For 15 silicon vacancies, the maximum shift of a host atom and outward shift of the neighbours shown below come from calculations with r2SCAN, run in the unnamed plane-wave code.

| crystal | crystal structure | defect | max. shift of a host atom (Å) | mean outward shift of neighbours (Å) |
|---|---|---|---|---|
| SiGe4 | Imm2 | Si vacancy, cell of 29 atoms | 1.907 | −0.5 |
| Si5GeSnC | Cm | Si vacancy (site 4 of 5), cell of 31 atoms | 0.910 | −0.5 |
| Si7Ge4Sn | Cm | Si vacancy (site 3 of 7), cell of 23 atoms | 0.767 | 0.1 |
| BaSi2 | P4_332 | Si vacancy, cell of 47 atoms | 0.577 | 0.1 |
| Si15Ge | Cm | Si vacancy (site 14 of 15), cell of 47 atoms | 0.421 | −0.1 |
| WSiC2 | R3m | Si vacancy, cell of 27 atoms | 0.328 | 0.3 |
| ZrTiSi4 | Amm2 | Si vacancy (site 1 of 4), cell of 29 atoms | 0.324 | −0.1 |
| Ti3TaSi8 | Cm | Si vacancy (site 1 of 6), cell of 23 atoms | 0.301 | 0.0 |
| Si2GeN4 | Imma | Si vacancy (4-fold site), cell of 55 atoms | 0.260 | 0.2 |
| Ge2SiN4 | Cc | Si vacancy, cell of 27 atoms | 0.230 | 0.1 |
| SiGe6Sn | R3m | Si vacancy, cell of 31 atoms | 0.220 | −0.2 |
| Pd5PtSi2Ge | Pm | Si vacancy (next to 8 Pd and 1 Pt), cell of 26 atoms | 0.195 | 0.0 |
| SiGe3 | P-4m2 | Si vacancy, cell of 31 atoms | 0.164 | −0.1 |
| PtSi | Pnma | Si vacancy, cell of 31 atoms | 0.161 | 0.0 |
| W2MoSi5Ge | Cm | Si vacancy (next to 1 Mo, 5 Si and 4 W), cell of 26 atoms | 0.125 | 0.0 |

No clear pattern links outward shift of the neighbours and maximum shift of a host atom among these crystals. Looking at maximum shift of a host atom alone, the Si vacancy in SiGe4 leads with 1.907 Å, and the Si vacancy in W2MoSi5Ge trails with 0.125 Å.